For 16 crystals that contain oxygen, the volume per atom and minimum direct gap were calculated with MS-PBEl using VASP, and the results are given below.

| crystal | structure | volume per atom (Å³) | minimum direct gap (eV) |
|---|---|---|---|
| In2O3 | R-3c | 13.11 | 1.4 |
| AlGa2Cu3O6 | C2/m | 10.84 | 1.3 |
| TiO2 | P4_2/mnm | 10.67 | 2.2 |
| YAgO2 | P6_3/mmc | 16.77 | 3.1 |
| Ge3SnO8 | Immm | 10.30 | 1.5 |
| YScV2O8 | I-4 | 11.43 | 2.8 |
| ScZnGaO4 | R3m | 11.61 | 2.6 |
| SrBi2O6 | P-31m | 16.75 | 1.7 |
| Si2N2O | Cmc2_1 | 12.08 | 5.5 |
| Ga2O3 | R-3c | 9.91 | 3.1 |
| CsYO2 | P6_3/mmc | 21.16 | 1.8 |
| AlAgO2 | P6_3/mmc | 11.21 | 2.8 |
| TiSnO4 | I-4m2 | 12.95 | 3.1 |
| LiYO2 | P6_3/mmc | 15.23 | 3.8 |
| CaGaAsO | P6_3mc | 19.51 | 1.7 |
| MgZn4O5 | I-4m2 | 12.21 | 1.2 |

Of all entries, CsYO2 has the largest volume per atom, at 21.16 Å³, and Ga2O3 the smallest, at 9.91 Å³. When the crystals are ordered by volume per atom, the values of the minimum direct gap show no clear trend. A mean volume per atom of 16.15 Å³ is obtained for the 4 crystals that contain yttrium, compared with 12.60 Å³ for the others. A similar volume per atom does not imply a similar minimum direct gap, as seen for Si2N2O (12.08 Å³, 5.5 eV) and MgZn4O5 (12.21 Å³, 1.2 eV).

The ability to make all of these crystals is not demonstrated by the calculations. Some exist only on paper.